Mean nearest-neighbour distance and band gap of films with (111) faces

The table below lists 9 films with (111) faces with their mean nearest-neighbour distance and band gap, all calculated with r2SCAN in VASP.

| crystal | crystal structure | film | mean nearest-neighbour distance (Å) | band gap (eV) |
|---|---|---|---|---|
| Li2O(111) | antifluorite | 13.2 Å | 1.964 | 3.5 |
| Cu3Pt(111) | Cu3Au type | 4.2 Å | 2.542 | 0.0 |
| TaRu3(111) | Cu3Au type | 4.5 Å | 2.557 | 0.0 |
| Cs2SnBr6(111) | Fm-3m | 12.5 Å | 2.893 | 2.0 |
| Cs2TeCl6(111) | Fm-3m | 12.0 Å | 2.801 | 3.0 |
| Mg2Ge(111) | antifluorite | 7.4 Å | 2.714 | 1.0 |
| HgPt3(111) | Cu3Au type | 11.6 Å | 2.811 | 0.0 |
| Cr(111) | bcc | 4.9 Å | 2.218 | 0.0 |
| Rb2S(111) | antifluorite | 18.1 Å | 3.364 | 2.2 |

For this set of crystals, the mean nearest-neighbour distance and the band gap vary without any clear link between them. Although Cs2TeCl6(111) and HgPt3(111) share nearly the same mean nearest-neighbour distance, 2.801 Å and 2.811 Å, they differ clearly in band gap, which is 3.0 eV for Cs2TeCl6(111) and 0.0 eV for HgPt3(111). For the mean nearest-neighbour distance, the two extremes are Rb2S(111), at 3.364 Å, and Li2O(111), at 1.964 Å.